### Computed band gaps of selected crystals that contain fluorine

For this report I calculated the band gaps of 14 crystals that contain fluorine, using LDA in GPAW, and the results are gathered in the table below. The crystal structures had already been relaxed with r2SCAN+D3(BJ) before these calculations were done. The column for mean atomic mass follows from the formula alone and did not need any calculation.

```json
[
  {"crystal": "Ta2I2F11", "structure": "C2", "mean atomic mass (u)": 55, "band gap (eV)": 0.00},
  {"crystal": "As2I2F11", "structure": "C2", "mean atomic mass (u)": 41, "band gap (eV)": 0.00},
  {"crystal": "AuBiF4", "structure": "Cmmm", "mean atomic mass (u)": 80, "band gap (eV)": 0.18},
  {"crystal": "H6C14SN2OF2", "structure": "P-1", "mean atomic mass (u)": 11, "band gap (eV)": 0.24},
  {"crystal": "MgAg2F12", "structure": "P-4m2", "mean atomic mass (u)": 31, "band gap (eV)": 0.56},
  {"crystal": "H3C8NOF2", "structure": "P2_1/c", "mean atomic mass (u)": 11, "band gap (eV)": 0.93},
  {"crystal": "SnBr2F2", "structure": "Cmmm", "mean atomic mass (u)": 63, "band gap (eV)": 1.04},
  {"crystal": "PbF4", "structure": "C2/c", "mean atomic mass (u)": 57, "band gap (eV)": 1.57},
  {"crystal": "Li2MgCdF6", "structure": "P4/mmm", "mean atomic mass (u)": 26, "band gap (eV)": 1.88},
  {"crystal": "Na2CdCl2F2", "structure": "P4/mmm", "mean atomic mass (u)": 38, "band gap (eV)": 2.81},
  {"crystal": "SnH4N2F2", "structure": "C2/m", "mean atomic mass (u)": 21, "band gap (eV)": 3.10},
  {"crystal": "K2CdCl2F2", "structure": "P4/mmm", "mean atomic mass (u)": 43, "band gap (eV)": 3.14},
  {"crystal": "Li2MgZnF6", "structure": "P4/mmm", "mean atomic mass (u)": 22, "band gap (eV)": 3.17},
  {"crystal": "SnF4", "structure": "C2/c", "mean atomic mass (u)": 39, "band gap (eV)": 3.18}
]
```

Taking the 3 crystals that contain cadmium on their own gives a mean band gap of 2.61 eV, while the rest of the table averages 1.27 eV. No clear trend links the band gap to the mean atomic mass in this set of results.